# Crystals that contain sulfur: density and mean nearest-neighbour distance

For 13 crystals that contain sulfur I ran PBEsol+U calculations in VASP 6.6.1. The table shows the resulting density and mean nearest-neighbour distance. I didn't compute the mean atomic mass. It is simply worked out from the formula.

```
crystal       structure  density (g/cm³)  mean atomic mass (u)  mean nearest-neighbour distance (Å)
HgSO4             F-43m             3.31                    49                                1.589
Zn5CdS6            P3m1             4.52                    53                                2.297
ZnCd2SeS2          Imm2             5.08                    72                                2.387
Mg2ZnHgTeS3          Cm             4.60                    67                                2.414
ZnCdSeS            P3m1             5.16                    72                                2.430
Mg2ZnHgTe2S2       Fmm2             4.91                    79                                2.476
TiCdSb2S6            R3             4.46                    60                                2.481
Mg3Hg3SeS5         P3m1             5.15                    76                                2.495
Mg2ZnHgTe3S          Cm             5.17                    91                                2.511
HgS            wurtzite             7.57                   116                                2.547
Cd2TeS              R3m             5.44                    96                                2.600
Sn2TeS           P4/mmm             5.95                    99                                3.025
Eu2TeS           P4/mmm             6.34                   116                                3.118
```

As a rough trend, the entries with a higher density also have a higher mean atomic mass. One case that doesn't fit is ZnCdSeS compared with Mg2ZnHgTe2S2. The density of ZnCdSeS is 5.16 g/cm³ and that of Mg2ZnHgTe2S2 is 4.91 g/cm³, but the mean atomic mass of ZnCdSeS (72 u) is lower than the 79 u of Mg2ZnHgTe2S2. I would explain the lower density of Mg2ZnHgTe2S2 by the space its atoms need. The volume per atom is 26.78 Å³, compared with 23.25 Å³ in ZnCdSeS, which outweighs the heavier atoms. The density ranges from 3.31 g/cm³ for HgSO4 up to 7.57 g/cm³ for HgS.